In this exercise we look at 10 crystals with the rock-salt structure. For each one, the transverse speed of sound, Poisson's ratio and lattice parameter a were calculated with r2SCAN+D3(BJ), using GPAW 26.7.0.

| crystal | transverse speed of sound (km/s) | Poisson's ratio | a (Å) |
|---|---|---|---|
| CuTe | 1.9 | 0.3501 | 5.418 |
| CsCl | 1.4 | 0.3227 | 6.941 |
| CdS | 2.6 | 0.2968 | 5.420 |
| RbCl | 1.7 | 0.2959 | 6.550 |
| CdSe | 2.3 | 0.2936 | 5.644 |
| KCl | 2.3 | 0.2816 | 6.208 |
| ZnSe | 2.6 | 0.2782 | 5.282 |
| SrTe | 2.2 | 0.2381 | 6.665 |
| NaF | 3.6 | 0.2345 | 4.578 |
| KH | 2.8 | 0.1987 | 5.565 |

The Poisson's ratio ranges from 0.1987 for KH up to 0.3501 for CuTe. Here the two properties run against each other: where the Poisson's ratio is higher, the transverse speed of sound is usually lower. A departure from this is found for CdS and SrTe. Although the Poisson's ratio of CdS is higher (0.2968 versus 0.2381), its transverse speed of sound is higher (2.6 km/s versus 2.2 km/s). CdS and RbCl are close in Poisson's ratio (0.2968 and 0.2959) and still differ clearly in transverse speed of sound (2.6 km/s and 1.7 km/s).